Results for films with (001) faces that contain oxygen: ionisation energy and band gap

Calculated values of ionisation energy and band gap for 14 films with (001) faces that contain oxygen are given below. All runs used PBE in Quantum ESPRESSO. Structures used here came from an earlier relaxation with PBEsol.

```
crystal        crystal structure                    film  ionisation energy (eV)  band gap (eV)
MgZnO2(001)                    –  8 Å, Zn at the surface                     4.9            1.4
Al2SiO5(001)                Cmcm                   4.5 Å                     5.2            2.8
MgO(001)               rock salt                   8.4 Å                     5.2            3.6
ZrHfO4(001)                    –   7 Å, O at the surface                     5.8            3.7
Sn3Se2O4(001)                  –  8 Å, Se at the surface                     5.9            0.7
SnSO(001)                  P2_13                  11.5 Å                     6.2            1.1
SiO2(001)                 rutile                   6.7 Å                     6.8            2.4
TaAlO4(001)                 C2/m                  12.3 Å                     6.8            3.9
GeO2(001)                 rutile                   4.3 Å                     6.8            0.6
TaNO(001)                 P2_1/c                   7.7 Å                     6.9            1.9
HfO2(001)                 P2_1/c                  10.3 Å                     7.1            3.8
ZrO2(001)                 P2_1/c                   5.2 Å                     7.1            4.0
SiGeO4(001)               P2_1/c                   7.0 Å                     7.1            3.0
SnO2(001)                      –   8 Å, O at the surface                     7.2            0.8
```

The ionisation energy was highest for SnO2(001) (7.2 eV) and lowest for MgZnO2(001) (4.9 eV). The ionisation energy and the band gap did not follow each other in any clear way here.